Using HSE06 in the unnamed code, we calculated the band gaps of 9 crystals that contain lead, and the results are listed below. The structures used here had been relaxed beforehand with a different method, PBEsol. The column for mean atomic mass is taken from the formula of each crystal, not from the calculations.

| crystal | mean atomic mass (u) | band gap (eV) |
|---|---|---|
| Ba3ZrPb2O9 (P-3m1) | 71 | 2.3 |
| HgPb2H6 (I4/mmm) | 69 | 0.0 |
| ZrSn2Pb3O9 (P4mm) | 73 | 3.3 |
| WPbO5 (Amm2) | 67 | 1.8 |
| Cs4MoPbCl12 (R-3m) | 70 | 0.0 |
| Sn2Pb3Te4Se (I4mm) | 145 | 0.3 |
| Cs2GePbBr6 (Fm-3m) | 103 | 1.4 |
| ZrTi2Pb3O9 (P4mm) | 64 | 2.9 |
| Sn2PbO4 (P4_2/mbc) | 73 | 0.9 |

In this table, band gap and mean atomic mass show no clear relation to each other. The 3 crystals that contain zirconium have a mean band gap of 2.8 eV. The rest average 0.7 eV.